**Calculated Poisson's ratio, maximum zone-centre phonon frequency without LO shift and formation energy for crystals of four elements**

Below are the Poisson's ratio, maximum zone-centre phonon frequency without LO shift and formation energy for 11 crystals of four elements. All values are my own calculations, done with MACE-MPA-0 in MACE.

| crystal | structure | Poisson's ratio | max. phonon at Γ, no LO shift (cm⁻¹) | formation energy (eV/atom) |
|---|---|---|---|---|
| TiTaNbRu9 | P4mm | 0.3319 | 197 | -0.164 |
| Pt5IrSiGe2 | Pm | 0.4171 | 370 | -0.390 |
| CoPtRu6Si8 | Pm | 0.2699 | 405 | -0.611 |
| Sr3Hf2TaO9 | P4/mmm | 0.2744 | 739 | -3.363 |
| Ni4Ag2Au3Sn3 | P-3m1 | 0.4280 | 177 | -0.052 |
| AlGaCu2O4 | P-3m1 | 0.3139 | 724 | -1.827 |
| Mg4SiSnO8 | C2/m | 0.2797 | 660 | -2.593 |
| Cd4Hg2Te5S | P3m1 | 0.3396 | 237 | -0.370 |
| NbCoRuMo | Pmmm | 0.3718 | 208 | -0.010 |
| Y6ScGaN8 | P2/m | 0.2631 | 568 | -1.483 |
| YAl2InO6 | P-3m1 | 0.2936 | 783 | -2.885 |

The maximum zone-centre phonon frequency without LO shift ranges from 177 cm⁻¹ for Ni4Ag2Au3Sn3 to 783 cm⁻¹ for YAl2InO6. As a rule in this table, a higher maximum zone-centre phonon frequency without LO shift goes together with a lower formation energy. AlGaCu2O4 and Mg4SiSnO8 go against this. AlGaCu2O4 has the higher maximum zone-centre phonon frequency without LO shift of the two, 724 cm⁻¹ compared with 660 cm⁻¹, but its formation energy, -1.827 eV/atom, is higher than the -2.593 eV/atom of Mg4SiSnO8.